**Calculated minimum direct gap and effective electron mass of crystals that contain tin**

Using Quantum ESPRESSO at the LDA level, we obtain the minimum direct gap and effective electron mass of 9 crystals that contain tin, listed in the table. The mean atomic mass does not come from the calculations. It follows from the formula.

\begin{tabular}{lrrr}
\hline
crystal & minimum direct gap (eV) & mean atomic mass (u) & electron mass (mₑ) \\
\hline
SnSiO4 (C2) & 3.1 & 35 & 0.6 \\
LiLaSn2O6 (Pmm2) & 2.2 & 48 & 0.2 \\
SiSn3C4 (P-43m) & 1.8 & 54 & 0.5 \\
CaSnO2 (P4mm) & 1.8 & 48 & 0.4 \\
TaCoSn (half-Heusler) & 1.5 & 120 & 1.2 \\
HfPdSn (half-Heusler) & 1.3 & 135 & 0.5 \\
SrSnO2 (P4mm) & 1.2 & 60 & 0.4 \\
VCoSn (half-Heusler) & 1.1 & 76 & 0.4 \\
WSnO5 (Pmn2\_1) & 1.0 & 55 & 0.6 \\
\hline
\end{tabular}

Sorting by minimum direct gap, we find that the mean atomic mass mostly falls as the minimum direct gap rises. A comparison of TaCoSn and WSnO5 runs against this tendency. TaCoSn has the larger minimum direct gap of the two (1.5 eV against 1.0 eV), while its mean atomic mass (120 u) is higher than that of WSnO5 (55 u). Among the crystals, SnSiO4 reaches the largest minimum direct gap with 3.1 eV, while WSnO5 shows the smallest minimum direct gap with 1.0 eV.